**Calculated band gap and mean nearest-neighbour distance of crystals of space group P4_2/mnm**

We report here the band gap and mean nearest-neighbour distance of 8 crystals of space group P4_2/mnm, as calculated at the r2SCAN level in VASP.

| crystal | band gap (eV) | mean nearest-neighbour distance (Å) |
|---|---|---|
| BaO | 2.0 | 2.572 |
| Ga3Ir | 0.2 | 2.451 |
| Ga3Ru | 0.6 | 2.446 |
| Al3Ru | 0.3 | 2.442 |
| HfNi4As2 | 0.0 | 2.391 |
| Be | 0.0 | 2.157 |
| Nb2WO6 | 0.0 | 2.004 |
| SiC | 2.4 | 1.859 |

No clear relationship between the mean nearest-neighbour distance and the band gap is apparent in this table.